Listed here are 15 point defects in crystals that contain gallium together with their maximum shift of a host atom, defect formation energy and maximum gap near the Fermi level. All values were obtained from PBE calculations carried out in the unnamed plane-wave code.

| crystal | crystal structure | defect | max. shift of a host atom (Å) | defect formation energy (eV) | max. gap near the Fermi level (eV) |
|---|---|---|---|---|---|
| AlGaCu2S4 | I-4 | Al-on-Ga antisite, cell of 32 atoms | 0.03 | -0.9 | 1.18 |
| GaCuO2 | P6_3/mmc | Cu vacancy, cell of 31 atoms | 0.06 | 0.9 | 1.01 |
| AlGaGeO5 | Pc | Ge-on-Ga antisite (6-fold site), cell of 32 atoms | 0.06 | 2.3 | 2.29 |
| GaInAsP | C222 | P-on-As antisite, −2.4% biaxial strain in the (110) plane, cell of 32 atoms | 0.06 | -0.1 | 0.29 |
| Ga3As2P | P3m1 | P-on-As antisite (site 1 of 2), −0.75% biaxial strain in the (0001) plane, cell of 24 atoms | 0.08 | -0.2 | 0.62 |
| Sr2VGaO6 | Fm-3m | Ga-on-V antisite, cell of 40 atoms | 0.08 | 5.5 | 1.44 |
| Ga3InS6 | R3 | In-on-Ga antisite (site 3 of 3), cell of 30 atoms | 0.13 | 0.1 | 0.33 |
| AlGa2N3 | Cm | Cu interstitial, cell of 37 atoms | 0.16 | 6.0 | 2.05 |
| Ga3InO6 | Cm | O vacancy (site 2 of 6), cell of 29 atoms | 0.20 | 3.9 | 1.95 |
| ScGaN2 | P-4m2 | H interstitial, cell of 33 atoms | 0.21 | 1.4 | 1.82 |
| ScGaCu2O4 | P-3m1 | Ga vacancy, cell of 31 atoms | 0.21 | 6.1 | 1.56 |
| Sc8Al2GaInN12 | P-1 | N vacancy (site 1 of 6), cell of 23 atoms | 0.30 | 2.2 | 0.43 |
| GaN | wurtzite | Ga-on-N antisite, +0.75% biaxial strain in the (0001) plane, cell of 36 atoms | 0.32 | 7.4 | 0.90 |
| ScGa3O6 | Cm | O vacancy (next to 2 Ga and 1 Sc), cell of 29 atoms | 0.57 | 4.6 | 1.68 |
| GaInN2 | R3m | In interstitial, cell of 29 atoms | 2.13 | 6.0 | 0.42 |

As a rule, though with some exceptions, the defect formation energy is higher for crystals whose maximum shift of a host atom is larger. Against this tendency, the defect formation energy of the H interstitial in ScGaN2 is lower than that of the Ga-on-V antisite in Sr2VGaO6, 1.4 eV as opposed to 5.5 eV, even though the H interstitial in ScGaN2 has the larger maximum shift of a host atom of the two (0.21 Å as opposed to 0.08 Å). A further exception is the In-on-Ga antisite in Ga3InS6, whose maximum shift of a host atom of 0.13 Å is larger than the 0.06 Å of the Ge-on-Ga antisite in AlGaGeO5, yet whose defect formation energy of 0.1 eV is lower than that of the Ge-on-Ga antisite in AlGaGeO5 (2.3 eV). At 7.4 eV, the Ga-on-N antisite in GaN has the highest defect formation energy in the table, and the Al-on-Ga antisite in AlGaCu2S4, at -0.9 eV, has the lowest.

For the neutral defects listed, energies refer to exchange of atoms with the pure elements.